**Table of band gap and density for crystals that contain boron**

VASP 6.6.1 calculations at the PBE+rVV10L level gave the band gap and density of the 16 crystals that contain boron listed here.

| crystal | structure | band gap (eV) | density (g/cm³) |
|---|---|---|---|
| BN | P-6m2 | 4.32 | 2.2 |
| AlBN2 | P3m1 | 4.17 | 3.3 |
| AlBN2 | P-6m2 | 2.41 | 2.1 |
| BN | NiAs type | 1.49 | 3.8 |
| BP | zinc blende | 1.20 | 3.0 |
| BP | wurtzite | 0.98 | 3.0 |
| AlBP2 | P-4m2 | 0.63 | 2.6 |
| InBSbP | R3m | 0.43 | 5.2 |
| AlBAsN | R3m | 0.25 | 4.2 |
| Re3B | Cmcm | 0.00 | 18.9 |
| Cr3GaB4 | Pmmm | 0.00 | 6.4 |
| NbB2 | P6/mmm | 0.00 | 6.9 |
| B2PN | P-6m2 | 0.00 | 2.2 |
| YB2 | P6/mmm | 0.00 | 5.1 |
| LuB2 | P6/mmm | 0.00 | 9.8 |
| MoB2 | P6/mmm | 0.00 | 7.4 |

Where the density is higher, the band gap is mostly smaller. One exception: BN (NiAs type) has a higher density than B2PN (3.8 g/cm³ against 2.2 g/cm³), while its band gap is larger (1.49 eV against 0.00 eV). The density is highest for Re3B (18.9 g/cm³) and lowest for AlBN2 (P-6m2) (2.1 g/cm³). Averaged over the 6 crystals that contain nitrogen, the density is 3.0 g/cm³. The remaining crystals average 6.8 g/cm³.